**Computed values: formation energy and minimum optical phonon frequency of crystals that contain hafnium**

This table holds calculated formation energy and minimum optical phonon frequency for 8 crystals that contain hafnium. The method was SevenNet-0, run in SevenNet.

| crystal | structure | formation energy (eV/atom) | min. optical phonon at Γ (cm⁻¹) |
|---|---|---|---|
| SrCaHf2O6 | Amm2 | -3.35 | 60.76 |
| Zr2HfSiO8 | Pmm2 | -2.94 | -255.27 |
| LiHf2InO6 | R3 | -2.82 | 100.33 |
| HfTaSiO6 | Imm2 | -2.51 | -379.99 |
| ZrHfN2 | P4/nmm | -1.75 | 75.09 |
| Hf2CN4 | P-3m1 | -1.20 | 91.83 |
| HfCrN2 | P-6m2 | -0.94 | -96.50 |
| Hf2Ru3N5 | I4/mmm | -0.37 | -295.51 |

The formation energy ranges from -3.35 eV/atom for SrCaHf2O6 to -0.37 eV/atom for Hf2Ru3N5. There is no clear link between formation energy and minimum optical phonon frequency in this table. Split the table in two. The 4 crystals that contain oxygen have a mean formation energy of -2.90 eV/atom. The others have a mean of -1.06 eV/atom.

Some frequencies in the table are negative. By convention these are imaginary frequencies. Where one appears, the structure is not stable in this form.